**Crystals that contain phosphorus: band gap and density**

Listed here are band gap and density for 20 crystals that contain phosphorus. They were obtained from calculations with the unnamed code at the r2SCAN level. The mean atomic mass requires no calculation beyond the formula of each crystal. Whether each of these crystals can be synthesised is not shown by calculations of this kind, and some are known only on paper.

```json
[
  {"crystal": "GaNi5P", "structure": "P4/mmm", "band gap (eV)": 0.00, "density (g/cm³)": 8.310, "mean atomic mass (u)": 56.3},
  {"crystal": "CuPSe", "structure": "Pnma", "band gap (eV)": 0.00, "density (g/cm³)": 4.965, "mean atomic mass (u)": 57.8},
  {"crystal": "Ga4PN3", "structure": "P3m1", "band gap (eV)": 0.00, "density (g/cm³)": 5.483, "mean atomic mass (u)": 44.0},
  {"crystal": "CsRe2P2", "structure": "I4/mmm", "band gap (eV)": 0.00, "density (g/cm³)": 8.335, "mean atomic mass (u)": 113.5},
  {"crystal": "In3Sb2P", "structure": "P3m1", "band gap (eV)": 0.00, "density (g/cm³)": 5.362, "mean atomic mass (u)": 103.2},
  {"crystal": "Au2SiP2", "structure": "Cmcm", "band gap (eV)": 0.00, "density (g/cm³)": 8.177, "mean atomic mass (u)": 96.8},
  {"crystal": "SrCuP", "structure": "P6_3/mmc", "band gap (eV)": 0.00, "density (g/cm³)": 4.872, "mean atomic mass (u)": 60.7},
  {"crystal": "LaIrP", "structure": "I4_1md", "band gap (eV)": 0.00, "density (g/cm³)": 9.705, "mean atomic mass (u)": 120.7},
  {"crystal": "VWPC", "structure": "R3m", "band gap (eV)": 0.00, "density (g/cm³)": 9.545, "mean atomic mass (u)": 69.4},
  {"crystal": "AlP2", "structure": "P6/mmm", "band gap (eV)": 0.00, "density (g/cm³)": 3.187, "mean atomic mass (u)": 29.6},
  {"crystal": "Al2B4AsP5", "structure": "Pmm2", "band gap (eV)": 0.28, "density (g/cm³)": 3.080, "mean atomic mass (u)": 27.2},
  {"crystal": "Hf3Sn3P5N3", "structure": "P-6", "band gap (eV)": 0.33, "density (g/cm³)": 5.506, "mean atomic mass (u)": 77.7},
  {"crystal": "Al4As2PN", "structure": "Cm", "band gap (eV)": 0.49, "density (g/cm³)": 3.395, "mean atomic mass (u)": 37.8},
  {"crystal": "GaIn4AsP4", "structure": "R3m", "band gap (eV)": 0.50, "density (g/cm³)": 4.800, "mean atomic mass (u)": 72.8},
  {"crystal": "Al2SbP", "structure": "R3m", "band gap (eV)": 0.86, "density (g/cm³)": 3.466, "mean atomic mass (u)": 51.7},
  {"crystal": "BaNaP", "structure": "P-62m", "band gap (eV)": 1.26, "density (g/cm³)": 3.718, "mean atomic mass (u)": 63.8},
  {"crystal": "Ba2CuP2O8", "structure": "C2/m", "band gap (eV)": 1.38, "density (g/cm³)": 4.210, "mean atomic mass (u)": 40.6},
  {"crystal": "CdSiAsP", "structure": "I2_12_12_1", "band gap (eV)": 1.50, "density (g/cm³)": 4.537, "mean atomic mass (u)": 61.6},
  {"crystal": "AlGa3P4", "structure": "Amm2", "band gap (eV)": 1.87, "density (g/cm³)": 3.674, "mean atomic mass (u)": 45.0},
  {"crystal": "CsPH2O4", "structure": "P2_1", "band gap (eV)": 5.97, "density (g/cm³)": 3.252, "mean atomic mass (u)": 28.7}
]
```

At the upper end of the density range is LaIrP with 9.705 g/cm³. At the lower end is Al2B4AsP5 with 3.080 g/cm³. Crystals with a higher density tend to have a higher mean atomic mass as well, though not in every case. The tendency does not hold for Ga4PN3 compared with BaNaP. With a higher density (5.483 g/cm³, against 3.718 g/cm³ for BaNaP), Ga4PN3 has a lower mean atomic mass, 44.0 u against 63.8 u. The lower density of BaNaP compared with Ga4PN3 comes from the volume per atom: 28.48 Å³ for BaNaP, 13.32 Å³ for Ga4PN3. This more than offsets the heavier atoms of BaNaP. One more exception is given by GaNi5P and GaIn4AsP4. Although the density of GaNi5P is higher (8.310 g/cm³ compared with 4.800 g/cm³), the mean atomic mass of GaNi5P is lower (56.3 u compared with 72.8 u). The volume per atom of GaIn4AsP4 is 25.18 Å³, against 11.25 Å³ for GaNi5P. This outweighs the heavier atoms of GaIn4AsP4, so GaIn4AsP4 is the less dense of the two, density being mean atomic mass over volume per atom. Averaged over the 5 crystals that contain aluminium, the density is 3.360 g/cm³, against 6.052 g/cm³ for the remaining crystals. A similar density does not imply a similar mean atomic mass: LaIrP and VWPC have densities of 9.705 g/cm³ and 9.545 g/cm³, but mean atomic masses of 120.7 u and 69.4 u.